## Net spin moment per atom and volume per atom of crystals of space group Immm

Here are 12 crystals of space group Immm. Their net spin moment per atom and volume per atom were calculated with PBE+U in VASP. The mean atomic mass column is taken from the formula, not calculated.

| crystal | net moment per atom (μB) | volume per atom (Å³) | mean atomic mass (u) |
|---|---|---|---|
| MnCd2O3 | 0.000 | 12.9 | 55 |
| SrMn3Fe4O12 | 0.184 | 10.7 | 33 |
| Eu2Mn3O5 | 0.000 | 14.0 | 55 |
| Ba3Fe2O5 | 0.000 | 17.2 | 60 |
| Gd3In5Ir6 | 1.547 | 20.9 | 157 |
| Ca3Fe2O5 | 0.000 | 13.1 | 31 |
| Gd3Co6Sn5 | 1.246 | 18.7 | 101 |
| SrCaMn4O8 | 0.000 | 13.6 | 34 |
| Eu3Zn7Ir4 | 1.521 | 20.4 | 120 |
| GdV2Fe10 | 0.748 | 13.0 | 63 |
| Ba2GdInTl10 | 0.000 | 32.4 | 185 |
| Sr3Fe2O5 | 0.000 | 15.0 | 45 |

Where the volume per atom is larger, the mean atomic mass is mostly higher as well. An exception: Sr3Fe2O5 has a larger volume per atom than GdV2Fe10 (15.0 Å³, 13.0 Å³), and still its mean atomic mass is lower (45 u, 63 u). Down the group, the volume per atom goes up step by step (Ca3Fe2O5 13.1 Å³, Sr3Fe2O5 15.0 Å³, Ba3Fe2O5 17.2 Å³). Averaged over the 7 crystals that contain oxygen, the volume per atom is 13.8 Å³, against 21.1 Å³ for the rest. Ba2GdInTl10 tops the table in volume per atom with 32.4 Å³, while SrMn3Fe4O12 sits at the bottom with 10.7 Å³.